## Crystals of three elements: density of states near the Fermi level, degree of spin polarisation near the Fermi level and net spin moment per atom

Below are PW91 results for 16 crystals of three elements. The calculations were run in SIESTA and give the density of states near the Fermi level, degree of spin polarisation near the Fermi level and net spin moment per atom of each crystal.

| crystal | DOS within 0.2 eV of the Fermi level (states/eV per atom) | degree of spin polarisation (%) | net moment per atom (μB) |
|---|---|---|---|
| La2MnGa6 (Fm-3m) | 0.34 | 1.6 | 0.3 |
| CrTlS2 (R3m) | 0.34 | 53.1 | 0.7 |
| Cr2TeSe (P-3m1) | 0.40 | 93.0 | 2.0 |
| Co2SiGe (Pmn2_1) | 0.49 | 29.2 | 0.2 |
| TaCrN2 (Imm2) | 0.53 | 67.7 | 0.2 |
| Mn2PI (P-6m2) | 0.59 | 20.9 | 2.1 |
| NbRuO4 (Cmmm) | 0.61 | 45.8 | 0.2 |
| Cs2CuF6 (Fm-3m) | 0.61 | 100.0 | 0.1 |
| VPF (Cmmm) | 0.67 | 55.9 | 0.4 |
| CaMnBi2 (P4/nmm) | 0.69 | 24.7 | 1.0 |
| Ba2CuS3 (P-6) | 0.73 | 30.0 | 0.1 |
| CoAg2Sn (Pmm2) | 0.78 | 60.7 | 0.4 |
| Ba2CuSe3 (P-6) | 0.91 | 11.3 | 0.1 |
| CdCu3O4 (P3m1) | 1.05 | 4.7 | 0.0 |
| Fe2PI (P-6m2) | 1.12 | 35.6 | 1.2 |
| Co2AuSn (P-6m2) | 1.19 | 65.1 | 0.6 |

The net spin moment per atom of Mn2PI is the largest in this set, at 2.1 μB. At the other end, CdCu3O4 has a net spin moment per atom of 0.0 μB. The data give no sign of a systematic connection between density of states near the Fermi level and net spin moment per atom. The mean net spin moment per atom is 1.2 μB for the 3 crystals that contain phosphorus. It is 0.5 μB for all other crystals listed.